### Summary of density of states near the Fermi level and work function across films with (110) faces

Below are 14 films with (110) faces with their density of states near the Fermi level and work function. All values were calculated with r2SCAN in GPAW. The structures had already been relaxed with PBE before any of these calculations.

```
crystal       crystal structure                     film  DOS within 0.2 eV of the Fermi level (states/eV per atom)  work function (eV)
SrN2(110)                I4/mmm                   13.6 Å                                                       0.56                1.55
HfN(110)              rock salt                   11.3 Å                                                       0.43                3.67
NbW(110)                   Cmme                    9.2 Å                                                       0.92                3.96
Mo6C5(110)                 C2/m                    8.9 Å                                                       0.43                4.00
TiAl(110)                P4/mmm                   12.0 Å                                                       0.84                4.14
WSiGe(110)                 I4mm                   11.6 Å                                                       0.54                4.33
Sn(110)                I4_1/amd                   10.5 Å                                                       0.51                4.34
Ti2AlGa(110)               Pmmm                    9.3 Å                                                       0.98                4.37
InSe(110)             rock salt                   10.5 Å                                                       0.37                4.48
ZnNi(110)                P4/mmm                    9.6 Å                                                       0.42                4.53
TiSi(110)             rock salt                    9.0 Å                                                       0.60                4.59
V(110)                      bcc                   12.7 Å                                                       1.60                4.84
AlNi(110)                     –  10 Å, Al at the surface                                                       0.47                4.86
ZnAu(110)             CsCl type                   13.5 Å                                                       0.29                4.91
```

There is no obvious link between the work function and the density of states near the Fermi level here. With a work function of 4.84 eV, V(110) is very close to ZnAu(110) at 4.91 eV. Their density of states near the Fermi level is another matter, at 1.60 states/eV per atom and 0.29 states/eV per atom respectively.